# Computed effective electron mass, electronic permittivity and maximum zone-centre phonon frequency without LO shift for a set of crystals that contain aluminium

In what follows, 9 crystals that contain aluminium are compared by their effective electron mass, electronic permittivity and maximum zone-centre phonon frequency without LO shift, all calculated with PBEsol in the unnamed code.

| crystal | electron mass (mₑ) | electronic relative permittivity | max. phonon at Γ, no LO shift (cm⁻¹) |
|---|---|---|---|
| BaTiAl2O6 (R32) | 1.034 | 5.809 | 787.9 |
| Sc3AlGaN5 (Cm) | 0.351 | 9.222 | 693.0 |
| Al5GaAs3P3 (P3m1) | 0.331 | 9.349 | 454.4 |
| YAl2InO6 (Cm) | 0.319 | 4.064 | 793.6 |
| AlInO3 (R32) | 0.261 | 4.178 | 666.5 |
| CaAl2Te4 (P-42m) | 0.212 | 6.227 | 356.9 |
| AlGa5N6 (R3) | 0.196 | 5.629 | 685.6 |
| MgAlGaSe4 (I-4) | 0.195 | 6.223 | 363.1 |
| Al2In3P5 (Imm2) | 0.123 | 9.796 | 423.5 |

At the top of the range in maximum zone-centre phonon frequency without LO shift stands YAl2InO6 with 793.6 cm⁻¹, while CaAl2Te4, with 356.9 cm⁻¹, sits at the bottom. As a rule, the maximum zone-centre phonon frequency without LO shift tends to be higher where the effective electron mass is larger. One exception is Sc3AlGaN5: its effective electron mass is larger than that of YAl2InO6 (0.351 mₑ against 0.319 mₑ), yet its maximum zone-centre phonon frequency without LO shift, 693.0 cm⁻¹, is lower than that of YAl2InO6, 793.6 cm⁻¹. Similar in effective electron mass (0.196 mₑ and 0.195 mₑ), the crystals AlGa5N6 and MgAlGaSe4 nonetheless differ markedly in maximum zone-centre phonon frequency without LO shift, at 685.6 cm⁻¹ and 363.1 cm⁻¹. On average, the maximum zone-centre phonon frequency without LO shift is 749.3 cm⁻¹ for the 3 crystals that contain oxygen, against 496.1 cm⁻¹ for the rest.